Calculated values of band gap and lattice parameter a for crystals of space group I4/mcm that contain bismuth

Calculations with r2SCAN in VASP supply the band gap and lattice parameter a of 6 crystals of space group I4/mcm that contain bismuth, and the table collects the results. Unlike the other columns, the mean atomic mass is not computed from the calculations. It is fixed by the formula alone.

| crystal | band gap (eV) | mean atomic mass (u) | a (Å) |
|---|---|---|---|
| AlBiO3 | 2.040 | 57 | 5.30 |
| GaBiO3 | 1.761 | 65 | 5.43 |
| ScBiO3 | 1.274 | 60 | 5.67 |
| WBi2 | 0.000 | 201 | 7.14 |
| TlBiSe2 | 0.467 | 143 | 8.11 |
| In5Bi3 | 0.000 | 150 | 8.41 |

Crystals with a higher mean atomic mass tend to have a smaller band gap, although this is a tendency rather than a strict rule. Compare GaBiO3 with ScBiO3: GaBiO3 has the higher mean atomic mass, 65 u against 60 u, while its band gap of 1.761 eV is larger than the 1.274 eV of ScBiO3. Among the crystals in the table, 3 contain oxygen. Their mean band gap is 1.692 eV, whereas the mean for the others is 0.156 eV.